I calculated the electron affinity, band gap and ionisation energy of 14 films that contain silicon with PBE, using CP2K 2026.2, and collected the results in the following table.

```
crystal          crystal structure                    film  electron affinity (eV)  band gap (eV)  ionisation energy (eV)
Si2Ge(100)                   I-4m2         7.9 Å, H-capped                   3.438           1.23                     4.7
SiGe2C(11-20)                 P3m1                   7.2 Å                   4.625           0.21                     4.8
SiGeN2O(010)                    Cc                   8.5 Å                   4.439           2.21                     6.7
MgSiO3(100)                   C2/m                  12.6 Å                   3.468           4.43                     7.9
SiO2(110)                        –  12 Å, O at the surface                   4.401           3.92                     8.3
Si3Sn(11-20)                  P3m1        12.2 Å, H-capped                   3.539           0.91                     4.4
Si2GeO6(001)                     –  8 Å, Ge at the surface                   5.198           0.94                     6.1
SiGeO4(010)                   Cmmm                  15.5 Å                   5.665           2.00                     7.7
Y2Si2O7(110)                  C2/m                  10.8 Å                   2.140           4.26                     6.4
CdSiN2(11-20)                  R3m                   9.5 Å                   4.666           0.34                     5.0
SiGe2Sn(11-20)                 R3m         6.2 Å, H-capped                   3.546           1.24                     4.8
SrAl2Si2(11-20)                  –  8 Å, Sr at the surface                   3.225           0.51                     3.7
SiGe(100)                     C2/m        11.9 Å, H-capped                   3.450           0.98                     4.4
MgSiN2(010)                 Pna2_1                  13.0 Å                   2.642           2.98                     5.6
```

MgSiO3(100) came out with the largest band gap, 4.43 eV, and SiGe2C(11-20) with the smallest band gap, 0.21 eV. I found that a larger band gap usually went together with a higher ionisation energy. The trend was broken by SiGe(100) and CdSiN2(11-20): although the band gap of SiGe(100) (0.98 eV) was larger than that of CdSiN2(11-20) (0.34 eV), its ionisation energy (4.4 eV) was lower than that of CdSiN2(11-20) (5.0 eV). A second departure from the tendency appeared for Si3Sn(11-20) against SiGe2C(11-20). The larger band gap belonged to Si3Sn(11-20) (0.91 eV, compared with 0.21 eV for SiGe2C(11-20)), but the ionisation energy we calculated for Si3Sn(11-20) (4.4 eV) is lower than that for SiGe2C(11-20) (4.8 eV). For the 6 crystals that contain oxygen, the mean band gap came to 2.96 eV, compared with 1.05 eV for all the others.